# Calculated electron affinity, band gap and ionisation energy for films that contain aluminium

The table lists electron affinity, band gap and ionisation energy for 16 films that contain aluminium, calculated with PBEsol in GPAW. All crystals were first relaxed with PBE, and the calculations were then performed on the relaxed structures.

| crystal | crystal structure | film | electron affinity (eV) | band gap (eV) | ionisation energy (eV) |
|---|---|---|---|---|---|
| Al2O3(0001) | R-3c | 4.4 Å | 2.20 | 3.50 | 5.708 |
| AlGaO3(100) | C2/m | 11.8 Å | 3.95 | 2.94 | 6.885 |
| AlN(10-10) | wurtzite | 10.9 Å | 3.08 | 2.62 | 5.702 |
| GaAl3N4(11-20) | P3m1 | 7.9 Å | 3.38 | 2.34 | 5.719 |
| GaAlN2(11-20) | P3m1 | 9.5 Å | 3.63 | 2.25 | 5.886 |
| AlGa4P5(100) | Imm2 | 3.9 Å | 3.77 | 1.98 | 5.742 |
| Ga3AlN4(10-10) | – | 11 Å, Al at the surface | 3.87 | 1.65 | 5.518 |
| ScAlInN3(100) | – | 10 Å, Sc at the surface | 2.08 | 1.43 | 3.508 |
| AlGa3AsP3(010) | Cm | 9.8 Å | 4.34 | 0.95 | 5.292 |
| GaAlSb2(11-20) | P3m1 | 11.0 Å | 3.95 | 0.94 | 4.888 |
| AlGa2SbP2(11-20) | P3m1 | 8.1 Å | 4.14 | 0.93 | 5.070 |
| ScAlN2(11-20) | – | 9 Å, Al at the surface | 2.93 | 0.91 | 3.833 |
| AlIn2N3(100) | – | 10 Å, In at the surface | 4.49 | 0.77 | 5.258 |
| Al4GaP5(100) | I-4 | 8.7 Å | 4.83 | 0.68 | 5.508 |
| Al2GaInP4(010) | Cm | 6.0 Å | 4.92 | 0.51 | 5.434 |
| AlB2P3(11-20) | P3m1 | 8.5 Å | 4.78 | 0.42 | 5.195 |

Among these crystals, Al2O3(0001) has the largest band gap, 3.50 eV, and AlB2P3(11-20) has the smallest, 0.42 eV. Crystals with a larger band gap tend to have a smaller electron affinity, though not in every case. The comparison of AlGaO3(100) with ScAlN2(11-20) runs against the tendency: the band gap of AlGaO3(100) is larger (2.94 eV against 0.91 eV), whereas its electron affinity is larger (3.95 eV against 2.93 eV). Averaged over the 6 crystals that contain phosphorus, the band gap is 0.91 eV, while the remaining crystals average 1.94 eV.